**Density, mean nearest-neighbour distance and minimum direct gap in a set of crystals of two elements**

This table reports calculated density, mean nearest-neighbour distance and minimum direct gap for 6 crystals of two elements. The calculations were made with rev-vdW-DF2 in VASP.

| crystal | structure | density (g/cm³) | mean nearest-neighbour distance (Å) | minimum direct gap (eV) |
|---|---|---|---|---|
| H2O | P4_2nm | 1.628 | 1.00 | 5.53 |
| HfO2 | P4_2/nmc | 10.599 | 2.06 | 4.70 |
| MgC2 | rutile | 2.107 | 1.55 | 2.87 |
| SnS2 | P6_3mc | 4.390 | 2.59 | 1.33 |
| Sb2S3 | C2/m | 4.567 | 2.53 | 0.80 |
| NbS3 | P-1 | 4.130 | 2.26 | 0.52 |

Crystals with a larger minimum direct gap mostly have a smaller mean nearest-neighbour distance. The tendency does not hold for SnS2 and NbS3. The minimum direct gap is 1.33 eV for SnS2 and 0.52 eV for NbS3, so it is larger for SnS2, whereas the mean nearest-neighbour distance of SnS2 (2.59 Å) is larger than that of NbS3 (2.26 Å). The 3 crystals that contain sulfur have a mean minimum direct gap of 0.88 eV, and the others one of 4.37 eV. Of the crystals in the table, H2O has the largest minimum direct gap (5.53 eV) and NbS3 the smallest (0.52 eV).